# Calculated densities of states near the Fermi level for crystals that contain indium

We calculate the densities of states near the Fermi level of 13 crystals that contain indium with PBE in SIESTA 5.4.2 and collect the values in the table below. Before these calculations, PBEsol relaxes the crystal structures. We obtain the mean atomic mass from the formula, not from the calculations.

```
crystal,structure,DOS within 0.2 eV of the Fermi level (states/eV per atom),mean atomic mass (u)
In4Te,P-42_1c,0.51,117.4
AlIn5Cu3,P3m1,0.33,88.0
MnInNi2,Heusler,0.66,71.8
InBP2,R3m,0.08,46.9
In2Au3Sb,C2/m,0.35,157.1
In4Se,P-42_1c,0.48,107.7
In2Ag2Au,Aea2,0.41,128.5
In4S,P-42_1c,0.40,98.3
InNi2Cu,Amm2,0.47,73.9
InCu2,P6_3/mmc,0.18,80.6
InPd5As,P4/mmm,0.16,103.1
Nb6InPb,Pm-3,1.49,109.9
Nb2InC,P6_3/mmc,0.43,78.2
```

The table reveals no clear link between the density of states near the Fermi level and the mean atomic mass. In4S 0.40 states/eV per atom, In4Se 0.48 states/eV per atom, In4Te 0.51 states/eV per atom: each step moves one element down its group, and each step raises the density of states near the Fermi level. The density of states near the Fermi level ranges from 0.08 states/eV per atom for InBP2 to 1.49 states/eV per atom for Nb6InPb.